These 8 films that contain nitrogen are listed with their ionisation energy and electron affinity, which we calculated with PBE+D3(BJ) in CP2K. The atoms sit where a prior PBEsol relaxation put them.

| crystal | crystal structure | film | ionisation energy (eV) | electron affinity (eV) |
|---|---|---|---|---|
| Li2SnN2(10-11) | P-3m1 | 7.5 Å | 3.1 | 2.197 |
| AlBN2(11-20) | P3m1 | 8.6 Å | 5.1 | 2.431 |
| AlGa3In2N6(10-10) | P31m | 4.9 Å | 5.1 | 4.374 |
| InN(110) | zinc blende | 5.3 Å | 5.2 | 4.502 |
| AlN(10-10) | wurtzite | 8.1 Å | 5.7 | 3.147 |
| GaAlN2(100) | Pmn2_1 | 7.9 Å | 5.8 | 3.487 |
| Sn3N4(0001) | P6_3/m | 8.6 Å | 5.8 | 5.766 |
| Si3N4(0001) | P6_3/m | 4.4 Å | 6.0 | 4.608 |

Crystals with a larger electron affinity tend to have a higher ionisation energy as well, though not in every case. AlGa3In2N6(10-10) breaks this: its electron affinity is larger than that of AlN(10-10), 4.374 eV against 3.147 eV, yet its ionisation energy is lower, 5.1 eV against 5.7 eV. The ionisation energy spans from Li2SnN2(10-11), at 3.1 eV, to Si3N4(0001), at 6.0 eV.